Computed values of longitudinal speed of sound, elastic constant C44 and lattice parameter a for crystals with the zinc-blende structure

Listed below are the calculated longitudinal speed of sound, elastic constant C44 and lattice parameter a of 14 crystals with the zinc-blende structure. All values come from PBEsol calculations carried out in SIESTA 5.4.2.

```
crystal  longitudinal speed of sound (km/s)  C44 (GPa)  a (Å)
SiC                                  12.124     242.30  4.378
GaN                                   7.232     146.48  4.518
MgO                                   7.843      76.77  4.596
BAs                                   7.531     138.73  4.811
NbC                                   6.979      69.15  4.812
CuS                                   4.855      18.12  5.158
GaP                                   6.173      67.03  5.472
SiGe                                  6.478      72.33  5.570
MgS                                   6.402      28.30  5.695
AlAs                                  5.865      51.94  5.702
GaAs                                  4.921      54.12  5.704
HgSe                                  3.310      25.82  6.104
CdSe                                  3.630      20.71  6.105
GaSb                                  4.074      37.81  6.150
```

In most cases, the crystals with a higher elastic constant C44 are also those with a higher longitudinal speed of sound. An exception is found in GaAs and MgS: although the elastic constant C44 of GaAs is higher (54.12 GPa against 28.30 GPa), its longitudinal speed of sound is lower than that of MgS (4.921 km/s against 6.402 km/s). For GaN 7.232 km/s, GaP 6.173 km/s, GaAs 4.921 km/s, GaSb 4.074 km/s, where one element is replaced by the next one down its group, the longitudinal speed of sound decreases at each step.